## Calculated density and lattice parameter b of crystals of space group Pm that contain tellurium

For 10 crystals of space group Pm that contain tellurium I ran PET-OMat-S+D3(BJ) calculations in UPET 0.3.1. The table shows the resulting density and lattice parameter b. I didn't compute the mean atomic mass. It is simply worked out from the formula.

```
crystal      mean atomic mass (u)  density (g/cm³)  b (Å)
Ga4Te3Se                       93             5.39   4.02
Sb4Te2SeS3                     92             5.65   4.07
Zn7HgTe8                      105             6.01   4.34
ScSb3Te4Se2                   108             6.15   4.13
ScSb3Te5Se                    113             6.18   4.18
Mo4Te3SeS4                     81             6.52   3.28
BiSbTe2Se                     133             7.10   4.25
Bi3SbTe6                      151             7.54   4.37
W3MoTe2S6                      91             7.76   3.23
WTeSe                         130             9.60   3.40
```

Crystals with a larger lattice parameter b mostly have a higher mean atomic mass as well, though not in every case. One case that doesn't fit is Zn7HgTe8 compared with WTeSe. The lattice parameter b of Zn7HgTe8 is 4.34 Å and that of WTeSe is 3.40 Å, but the mean atomic mass of Zn7HgTe8 (105 u) is lower than the 130 u of WTeSe. Zn7HgTe8 and Bi3SbTe6 are a good example that a similar lattice parameter b doesn't mean a similar mean atomic mass. The lattice parameter b values are 4.34 Å and 4.37 Å, the mean atomic mass values 105 u and 151 u. Bi3SbTe6 has the largest lattice parameter b in the table at 4.37 Å, and W3MoTe2S6 has the smallest lattice parameter b at 3.23 Å. Taking only the 3 crystals that contain sulfur, the average lattice parameter b is 3.53 Å. The remaining crystals average 4.10 Å. Calculations of this kind don't tell you whether all of these crystals can actually be made, and some of them exist only on paper.